Crystals of space group P-43m: band gaps

Calculated with HSE06 in the unnamed plane-wave code, the band gaps of 9 crystals of space group P-43m are set out below. All crystal structures were relaxed beforehand with r2SCAN. Mean atomic masses are taken from the formulae and do not come from the calculations.

| crystal | band gap (eV) | mean atomic mass (u) |
|---|---|---|
| ZnHg3Te4 | 0.46 | 147.19 |
| Be4Te3O | 0.58 | 54.36 |
| NaSrIn3P4 | 0.97 | 64.33 |
| Zn3HgTe4 | 1.56 | 113.39 |
| Be4Se3O | 2.50 | 36.12 |
| Zn3CdS4 | 2.94 | 54.60 |
| Mg3ZnSe4 | 3.21 | 56.77 |
| Mg3ZnS4 | 4.10 | 33.32 |
| CuBC4N4 | 4.83 | 17.84 |

Of the crystals listed, CuBC4N4 has the largest band gap (4.83 eV) and ZnHg3Te4 the smallest band gap (0.46 eV). On the whole, a larger band gap goes with a lower mean atomic mass.

Compare Zn3HgTe4 with Be4Te3O: the band gap is 1.56 eV for Zn3HgTe4 and 0.58 eV for Be4Te3O, so larger for Zn3HgTe4, whereas the mean atomic mass of Zn3HgTe4, 113.39 u, is higher than that of Be4Te3O, 54.36 u. Of the crystals listed, 3 contain tellurium. Their mean band gap is 0.87 eV, compared with 3.09 eV for the others.